This covers 9 films with (010) faces that contain germanium. For each one the table gives mean nearest-neighbour distance, surface energy and work function, calculated with PBEsol in Quantum ESPRESSO 7.5.

| crystal | crystal structure | film | mean nearest-neighbour distance (Å) | surface energy (J/m²) | work function (eV) |
|---|---|---|---|---|---|
| CoNiSiGe(010) | Pmc2_1 | 17.5 Å | 2.270 | 2.2 | 4.4 |
| CoNiGe2(010) | Pmc2_1 | 11.7 Å | 2.300 | 2.1 | 4.5 |
| PdPtSiGe(010) | Pmc2_1 | 12.2 Å | 2.438 | 1.8 | 4.4 |
| NiGe(010) | Pnma | 5.2 Å | 2.310 | 1.7 | 4.6 |
| Ti2SiGe(010) | P-6m2 | 3.5 Å | 2.477 | 1.6 | 4.5 |
| Pd2SiGe(010) | P2_1/m | 7.0 Å | 2.397 | 1.5 | 4.6 |
| PdGe(010) | Pnma | 7.1 Å | 2.455 | 1.4 | 4.6 |
| Pt2SiGe(010) | P2_1/m | 3.6 Å | 2.427 | 1.2 | 4.9 |
| GeSn2Pb3(010) | Imm2 | 13.9 Å | 2.795 | 0.5 | 4.3 |

For surface energy, CoNiSiGe(010) is at the top with 2.2 J/m². GeSn2Pb3(010) is at the bottom with 0.5 J/m². Crystals with a larger mean nearest-neighbour distance mostly have a lower surface energy. It's a tendency, not a rule. Compare Ti2SiGe(010) with Pt2SiGe(010). Ti2SiGe(010) has a larger mean nearest-neighbour distance (2.477 Å against 2.427 Å). Its surface energy, though, is higher: 1.6 J/m² against 1.2 J/m². The mean surface energy is 2.0 J/m² for the 3 crystals that contain nickel. For all others it is 1.3 J/m².